# Density and mean nearest-neighbour distance of crystals of space group R-3m

Below are the density and mean nearest-neighbour distance of 17 crystals of space group R-3m. We calculated them with PBE, using Quantum ESPRESSO 7.5. The mean atomic mass is not a calculated result. It follows directly from the formula.

```
crystal,density (g/cm³),mean nearest-neighbour distance (Å),mean atomic mass (u)
BaAu4Sb2,11.0,2.89,166.96
WMo3,12.3,2.74,117.92
Zr2Rh3Mo,9.5,2.71,97.85
LaY4As5,5.6,2.94,86.91
CoRh,10.4,2.61,80.92
HfNbV4,8.3,2.67,79.19
HfNbC2,10.3,2.27,73.85
Al4NiRhRu2,7.5,2.55,58.96
CuBiF4,6.5,2.35,58.09
Zr3Hf2O10,7.9,2.21,52.71
Ga3InCd2O8,6.4,2.07,48.34
Y2O3,2.8,2.06,45.16
CrMoN2,7.6,2.10,43.99
Sr2TiSnO6,5.6,2.15,43.78
KScO2,3.4,2.31,29.01
Li3Ni3RuO8,4.9,1.99,28.40
Li4SeS,2.3,2.50,23.13
```

- Of all the crystals here, LaY4As5 has the largest mean nearest-neighbour distance: 2.94 Å. At the other end sits Li3Ni3RuO8, with 1.99 Å.
- Crystals with a higher mean atomic mass tend to have a larger mean nearest-neighbour distance as well. The rule is not strict.
- Ga3InCd2O8 and Li4SeS break the pattern. With 48.34 u against 23.13 u, Ga3InCd2O8 has the higher mean atomic mass. Its mean nearest-neighbour distance of 2.07 Å is smaller than the 2.50 Å of Li4SeS.

With PBE, expect volumes slightly above measured values. The densities will be slightly low as a result.